### Change in volume per atom and density of states near the Fermi level for point defects in crystals that contain indium

For 14 point defects in crystals that contain indium we ran r2SCAN+SOC calculations in the unnamed plane-wave code. The table shows the resulting change in volume per atom and density of states near the Fermi level.

```
crystal	crystal structure	defect	change in volume (%)	DOS within 0.4 eV of the Fermi level (states/eV per atom)
Sc9ZrIn2	P4/mmm	Hf-doped, cell of 24 atoms	-0.467	1.278
Ti3In	P6_3/mmc	Cd-doped, cell of 24 atoms	-0.155	1.170
In2Pt	antifluorite	Mg-doped, cell of 24 atoms	-0.459	0.396
InRh	CsCl type	Mg-doped, cell of 32 atoms	-0.629	0.438
In2Ni3Se2	R-3m	Te-doped, cell of 28 atoms	1.484	0.481
InMo6As	Pm-3	Ga-doped, cell of 32 atoms	-1.160	0.499
Sc3InN	Pm-3m	O-doped, cell of 40 atoms	-0.160	0.493
ScInPdPt	F-43m	Tl-doped, cell of 32 atoms	0.337	0.461
Ti2InN	P6_3/mmc	Ga-doped, cell of 32 atoms	-1.216	0.493
Zr6In2Co	P-62m	Sc-doped, cell of 27 atoms	0.154	1.044
InNi3Sn2	P6/mmm	Pb-doped, cell of 36 atoms	0.485	0.432
InPt7	Fm-3m	Hg-doped, cell of 32 atoms	0.050	0.943
InNi	CsCl type	Al-doped, cell of 32 atoms	-1.234	0.459
In3Pd2	P-3m1	11.1% Pb	2.113	0.282
```

Knowing the change in volume per atom of one of these crystals tells you little about its density of states near the Fermi level. Compare Hf-doped Sc9ZrIn2 and Mg-doped In2Pt. Their change in volume per atom is close (-0.467 % versus -0.459 %), while their density of states near the Fermi level is not (1.278 states/eV per atom versus 0.396 states/eV per atom).